## Crystals of space group Im-3m and their calculated density and mean nearest-neighbour distance

For 10 crystals of space group Im-3m, the density and mean nearest-neighbour distance were calculated with r2SCAN+rVV10, using VASP 6.6.1, and the results are collected in the table. The mean atomic mass is given for reference and is obtained from the formula alone.

| crystal | density (g/cm³) | mean nearest-neighbour distance (Å) | mean atomic mass (u) |
|---|---|---|---|
| AlGa3Ir4 | 15.3 | 2.609 | 126 |
| Al3GaIr4 | 14.2 | 2.595 | 115 |
| NiHg4 | 12.8 | 2.624 | 172 |
| In4Ni3Ag | 9.6 | 2.756 | 93 |
| MoH6 | 3.6 | 0.998 | 15 |
| MoBr6 | 3.4 | 2.459 | 82 |
| MoF6 | 2.8 | 1.835 | 30 |
| WCl6 | 2.8 | 2.289 | 57 |
| SCl6 | 2.3 | 2.157 | 35 |
| MoCl6 | 2.2 | 2.291 | 44 |

Crystals with a higher mean atomic mass tend to have a larger mean nearest-neighbour distance as well. The mean atomic mass of AlGa3Ir4 is higher than that of In4Ni3Ag, 126 u compared with 93 u, and still its mean nearest-neighbour distance is smaller: 2.609 Å for AlGa3Ir4, 2.756 Å for In4Ni3Ag.